**Films that contain oxygen: ionisation energy, electron affinity and band gap**

For 6 films that contain oxygen, the table gives the ionisation energy, electron affinity and band gap. These are calculated values, obtained with PBE+D2 in Quantum ESPRESSO. Be aware that the structures were not relaxed with the same method. The relaxation was done earlier with PBEsol.

```
crystal         crystal structure                    film  ionisation energy (eV)  electron affinity (eV)  band gap (eV)
Zr3Se2O4(100)                   –  8 Å, Se at the surface                   5.661                     5.0            0.7
NaNO2(100)                   Imm2                   7.1 Å                   5.525                     3.1            2.4
NaLiAl2O4(010)               C2/m                   7.1 Å                   5.250                     2.1            3.1
ZrO2(100)                       –   8 Å, O at the surface                   7.296                     3.7            3.6
LiNbO3(0001)                  R-3                   9.5 Å                   6.744                     2.7            4.1
MgO(001)                rock salt                   8.4 Å                   5.237                     1.6            3.6
```

- Looking down the table, you will see that a higher ionisation energy mostly comes with a larger electron affinity, although not in every case.
- There are exceptions, Zr3Se2O4(100) among them. Its electron affinity (5.0 eV) is larger than that of ZrO2(100) (3.7 eV), while its ionisation energy (5.661 eV) is lower than that of ZrO2(100) (7.296 eV).
- At 5.0 eV, Zr3Se2O4(100) tops the table in electron affinity, while MgO(001) sits at the bottom with 1.6 eV.